# Calculated shear modulus and elastic constant C12 for crystals of space group P-6m2

For 11 crystals of space group P-6m2, the table reports the shear modulus and elastic constant C12. These are calculated values: the unnamed code was used with r2SCAN throughout.

```
crystal    shear modulus (GPa)  C12 (GPa)
SrCdSi                      31      36.63
Al3Cd                       28      60.70
NbAlMoC                    126      83.02
SiC                        172      89.13
LaPtSb                      31     130.91
NbMoSiC                    114     159.82
ScAlIn2O6                   76     168.26
HfMoN2                     137     198.52
TiMoN2                     226     198.59
VWC2                       200     212.80
WMo3N4                     236     214.03
```

As a general tendency, the shear modulus is higher where the elastic constant C12 is higher. Compare ScAlIn2O6 with SiC. Although ScAlIn2O6 has the higher elastic constant C12 (168.26 GPa, against 89.13 GPa for SiC), its shear modulus of 76 GPa is lower than the 172 GPa of SiC. The same kind of exception appears for LaPtSb and NbAlMoC. Although LaPtSb has the higher elastic constant C12, with 130.91 GPa against 83.02 GPa, the shear modulus of LaPtSb is lower, at 31 GPa compared with 126 GPa for NbAlMoC. Averaged over the 3 crystals that contain nitrogen, the shear modulus is 200 GPa. For the remaining crystals the mean is 97 GPa.